### Change in volume per atom, substitution energy and distance to the site's neighbours of point defects in crystals that contain aluminium from calculation

We calculated the change in volume per atom, substitution energy and distance to the site's neighbours of 11 point defects in crystals that contain aluminium with PET-OMat-S in UPET, and the table collects the results.

```
crystal     crystal structure                      defect  change in volume (%)  substitution energy (eV)  mean distance to neighbours (Å)
Al2S3                      Cc   N-doped, cell of 30 atoms                −1.465                       2.3                             1.79
LaYAl2O6                  R32  Si-doped, cell of 40 atoms                −0.920                       1.9                             1.81
Al3GaO6                    R3  Si-doped, cell of 40 atoms                −1.193                       2.5                             1.84
GaAlP2                    R3m   C-doped, cell of 28 atoms                −3.251                       2.4                             2.03
Al2O3                    C2/m  Ce-doped, cell of 30 atoms                 6.227                       1.7                             2.16
HfNbAlC                 P-3m1  Zr-doped, cell of 32 atoms                 0.252                       0.1                             2.28
Al8SbAs7                   C2  Zn-doped, cell of 32 atoms                 0.019                       0.8                             2.51
AlNi                CsCl type  Ru-doped, cell of 32 atoms                 0.965                       0.0                             2.54
SrAl4                  I4/mmm  Ge-doped, cell of 25 atoms                 0.296                       0.0                             2.66
TiNbAl2Ru4             P4/mmm  Zn-doped, cell of 32 atoms                 0.065                       1.7                             2.67
AlIn2Sb3                 P3m1  Ga-doped, cell of 24 atoms                 0.076                       0.0                             2.76
```

Ge-doped SrAl4 and Zn-doped TiNbAl2Ru4 show that a similar distance to the site's neighbours need not mean a similar substitution energy. The distances to the site's neighbours are 2.66 Å and 2.67 Å, the substitution energies 0.0 eV and 1.7 eV. Crystals with a larger distance to the site's neighbours mostly have a lower substitution energy.

Zn-doped TiNbAl2Ru4 and Zr-doped HfNbAlC go against this tendency: Zn-doped TiNbAl2Ru4 has the larger distance to the site's neighbours (2.67 Å against 2.28 Å), yet its substitution energy, 1.7 eV, is higher than that of Zr-doped HfNbAlC, 0.1 eV. The 3 crystals that contain oxygen have a mean substitution energy of 2.0 eV, the others one of 0.9 eV. All defects here carry no charge. Their energies assume that atoms are exchanged with the pure elements.